# Computed distance to the site's neighbours and change in volume per atom for point defects in crystals that contain tellurium

Using the unnamed code at the r2SCAN+D3(BJ) level, I obtained the distance to the site's neighbours and change in volume per atom for 14 point defects in crystals that contain tellurium, as tabulated below.

```
crystal      crystal structure                      defect  mean distance to neighbours (Å)  change in volume (%)
PtTeSe                    P3m1                       25% P                           2.4520                 -3.15
Bi2Te3                    R-3m  Mn-doped, cell of 35 atoms                           2.9060                 -2.37
InCuTe2                  I-42d   S-doped, cell of 32 atoms                           2.4255                 -2.13
W2Mo2Te5Se3                 Pm                      20% Sb                           2.7424                 -1.76
Sb2Te2Se                  R-3m  Mn-doped, cell of 35 atoms                           2.8081                 -1.59
InSiTe3                  P-31m   S-doped, cell of 30 atoms                           2.1358                 -1.45
Ga4Te3S                     Cm  Zn-doped, cell of 32 atoms                           2.5568                 -1.33
HfTe2                CdI2 type  Se-doped, cell of 27 atoms                           2.6707                 -0.74
Pt4Te7S                   P3m1  Se-doped, cell of 36 atoms                           2.5558                 -0.49
MoTeS                      R3m                    8.33% As                           2.5360                 -0.49
Bi2TeI                    R-3m                    12.5% Cl                           2.9197                 -0.48
Pt5Te2Se8                 P3m1   P-doped, cell of 60 atoms                           2.4203                 -0.24
Ga3InTe2Se2               P3m1                      25% Sn                           2.7128                  0.58
GaCuTe2                  I-42d                      25% Ge                           2.7504                  1.78
```

Within this table, the distance to the site's neighbours and the change in volume per atom appear to be unrelated. Of all entries, GaCuTe2 with 25% Ge has the largest change in volume per atom (1.78 %) and PtTeSe with 25% P the smallest (-3.15 %).